## Calculated Poisson's ratio and mean nearest-neighbour distance of elemental crystals

Below are the Poisson's ratio and mean nearest-neighbour distance of 9 elemental crystals, as calculated using EAM in LAMMPS.

| crystal | structure | Poisson's ratio | mean nearest-neighbour distance (Å) |
|---|---|---|---|
| Cu | hcp | 0.352 | 2.55 |
| Au | fcc | 0.422 | 2.89 |
| Ti | P6/mmm | 0.363 | 2.73 |
| Mg | C2/m | 0.285 | 3.18 |
| Ni | hcp | 0.305 | 2.47 |
| W | bcc | 0.280 | 2.74 |
| Ni | fcc | 0.295 | 2.49 |
| Fe | bcc | 0.292 | 2.48 |
| Ti | hcp | 0.309 | 2.90 |

No clear trend links Poisson's ratio with mean nearest-neighbour distance across these crystals.